The following values are calculated, not measured: surface energy, mean nearest-neighbour distance and electron affinity for 14 films with (010) faces that contain oxygen, obtained with r2SCAN in VASP.

| crystal | crystal structure | film | surface energy (J/m²) | mean nearest-neighbour distance (Å) | electron affinity (eV) |
|---|---|---|---|---|---|
| HfO2(010) | Pca2_1 | 10.0 Å | 2.15 | 2.0463 | 3.3 |
| SiGeN2O(010) | Cc | 8.5 Å | 2.01 | 1.6775 | 4.0 |
| SiO2(010) | Cc | 13.1 Å | 1.97 | 1.5815 | 4.3 |
| SiGeO4(010) | Pc | 7.1 Å | 1.67 | 1.6194 | 4.6 |
| In2O3(010) | Pbcn | 11.1 Å | 1.58 | 2.1162 | 5.9 |
| HfSnO4(010) | P2_1/c | 7.2 Å | 1.54 | 1.9983 | 5.2 |
| MgZnO2(010) | Cm | 4.9 Å | 1.41 | 1.9002 | 3.2 |
| Sr2PdO3(010) | Immm | 8.0 Å | 1.24 | 2.1692 | 3.0 |
| Y2Si2O7(010) | P2_1/c | 5.4 Å | 1.24 | 1.7293 | 2.1 |
| MgZn2O3(010) | Imm2 | 9.7 Å | 1.18 | 1.9224 | 4.1 |
| Ba2TaBiO6(010) | C2/m | 9.1 Å | 0.92 | 2.1427 | 3.4 |
| TaVO5(010) | P2_1/m | 9.3 Å | 0.79 | 1.7866 | 5.2 |
| V2O5(010) | Pmmn | 11.7 Å | 0.77 | 1.6976 | 5.5 |
| LiBO2(010) | P2_1/c | 6.6 Å | 0.70 | 1.4796 | 0.7 |

Within this table, knowing the electron affinity of a crystal tells one little about its surface energy.